Computed elastic constant C12, elastic constant C33, density and transverse speed of sound for a set of crystals of space group R3

The table below gives the elastic constant C12, elastic constant C33, density and transverse speed of sound for 7 crystals of space group R3. All values were obtained from PET-MAD-S 1.6 calculations carried out in UPET.

```json
[
  {"crystal": "InB2P3", "C12 (GPa)": 56.33, "C33 (GPa)": 120.5, "density (g/cm³)": 4.0, "transverse speed of sound (km/s)": 3.793},
  {"crystal": "SiGe", "C12 (GPa)": 35.93, "C33 (GPa)": 113.7, "density (g/cm³)": 4.3, "transverse speed of sound (km/s)": 3.533},
  {"crystal": "LuAlGa2S6", "C12 (GPa)": 74.37, "C33 (GPa)": 136.8, "density (g/cm³)": 4.6, "transverse speed of sound (km/s)": 2.600},
  {"crystal": "NaLiVBiO6", "C12 (GPa)": 84.83, "C33 (GPa)": 46.4, "density (g/cm³)": 5.4, "transverse speed of sound (km/s)": 2.555},
  {"crystal": "Ga2BN3", "C12 (GPa)": 156.18, "C33 (GPa)": 555.5, "density (g/cm³)": 5.7, "transverse speed of sound (km/s)": 4.927},
  {"crystal": "Ru4Si3Ge", "C12 (GPa)": 111.35, "C33 (GPa)": 278.8, "density (g/cm³)": 8.7, "transverse speed of sound (km/s)": 2.827},
  {"crystal": "TaWMoN3", "C12 (GPa)": 185.73, "C33 (GPa)": 550.3, "density (g/cm³)": 13.5, "transverse speed of sound (km/s)": 3.251}
]
```

Values of the density span the interval between 4.0 g/cm³, found for InB2P3, and 13.5 g/cm³, found for TaWMoN3. A higher elastic constant C12 is, for most of the crystals, accompanied by a higher density. This trend is not without exceptions. InB2P3 has a higher elastic constant C12 than SiGe (56.33 GPa against 35.93 GPa), yet its density is lower (4.0 g/cm³ against 4.3 g/cm³).